### Change in volume per atom and distance to the site's neighbours of point defects in crystals that contain selenium

The following table contains calculated values of change in volume per atom and distance to the site's neighbours for 11 point defects in crystals that contain selenium. The calculations were carried out in MACE with MACE-MPA-0.

```
crystal,crystal structure,defect,change in volume (%),mean distance to neighbours (Å)
Cd3SeS2,P-3m1,12.5% Bi,3.413,2.932
ZnSe,wurtzite,"Sb-doped, cell of 36 atoms",2.583,2.822
Cd5Te3Se2,R3m,"Ag-doped, cell of 30 atoms",-0.341,2.785
Zn3SeS2,R3,"Bi-doped, cell of 24 atoms",3.784,2.777
ScCuSe2,I-42d,25% Cd,0.632,2.668
CdSe,zinc blende,"Au-doped, cell of 32 atoms",-0.520,2.652
Mg2Hg2TeSe3,P3m1,"As-doped, cell of 32 atoms",-1.383,2.550
Cu2ZnSnSe4,I-4,20% Cr,-1.269,2.448
Bi2SeO2,I4/mmm,"Gd-doped, cell of 25 atoms",0.171,2.333
BiSeO,I4/mmm,"P-doped, cell of 30 atoms",-0.813,2.259
BeSe,zinc blende,"S-doped, cell of 54 atoms",-0.658,2.163
```

When the crystals are compared in pairs, the one with the larger change in volume per atom usually also has the larger distance to the site's neighbours. An exception to this tendency is formed by S-doped BeSe and As-doped Mg2Hg2TeSe3. The change in volume per atom of S-doped BeSe is larger (−0.658 % against −1.383 %), yet its distance to the site's neighbours (2.163 Å) is smaller than that of As-doped Mg2Hg2TeSe3 (2.550 Å). The distance to the site's neighbours ranges from 2.163 Å for S-doped BeSe to 2.932 Å for Cd3SeS2 with 12.5% Bi. The 3 crystals that contain cadmium have a mean distance to the site's neighbours of 2.790 Å. For the others, a mean of 2.502 Å is found.